These are calculated values, not measured ones: substitution energy and density of states near the Fermi level for 9 gallium-doped crystals that contain platinum, computed with PBEsol using VASP.

| crystal | crystal structure | defect | substitution energy (eV) | DOS within 0.4 eV of the Fermi level (states/eV per atom) |
|---|---|---|---|---|
| Pt4Si3Ge | Pm | Ga-doped, cell of 32 atoms | -0.29 | 0.25 |
| Pt2SiGe | Pmn2_1 | Ga-doped, cell of 32 atoms | -0.66 | 0.25 |
| Pd2Pt2Si3Ge | Pm | Ga-doped, cell of 32 atoms | -0.57 | 0.26 |
| PdPtGe | P-62m | Ga-doped, cell of 27 atoms | -0.19 | 0.27 |
| PdPtSi2 | Pmc2_1 | Ga-doped, cell of 32 atoms | 2.66 | 0.29 |
| InPt3 | Cu3Au type | Ga-doped, cell of 32 atoms | -0.21 | 0.65 |
| AlPtMo6 | Pm-3 | Ga-doped, cell of 32 atoms | 0.22 | 0.65 |
| Fe4CoNi2Pt | P4/mmm | Ga-doped, cell of 32 atoms | -0.59 | 0.90 |
| PtIr7 | Cmmm | Ga-doped, cell of 32 atoms | -0.68 | 0.99 |

For this set, knowing the density of states near the Fermi level tells you little about the substitution energy. The 4 crystals that contain germanium have a mean density of states near the Fermi level of 0.26 states/eV per atom, against 0.70 states/eV per atom for the rest.

These are neutral defects, and the energies assume exchange of atoms with the pure elements.